**Table of band gap and ionisation energy for films that contain tin**

Below are 7 films that contain tin. For each, the band gap and ionisation energy were calculated. The calculations used HSE06@PBE in GPAW 26.7.0. Before these calculations, the structures had been relaxed with PBEsol.

```
crystal         crystal structure                     film  band gap (eV)  ionisation energy (eV)
Sn2PbSe3(001)                   –   9 Å, Sn at the surface           0.64                     4.4
GeSnTeS(11-20)                R3m                    8.2 Å           1.10                     4.9
BaCaSn2S4(010)                  –  12 Å, Ca at the surface           2.41                     4.7
Sn2S3(010)                   Pnma                    7.6 Å           2.47                     6.3
SnS2(110)                   I-42d                   12.2 Å           2.58                     7.2
ZnSnO3(001)                  C2/m                   17.6 Å           3.00                     9.1
SnC(11-20)               wurtzite          3.5 Å, H-capped           4.60                     6.0
```

In most pairs of crystals, the one with the larger band gap also has the higher ionisation energy. SnC(11-20) is an exception. Its band gap is larger than that of SnS2(110), 4.60 eV against 2.58 eV. Yet its ionisation energy is lower, 6.0 eV against 7.2 eV.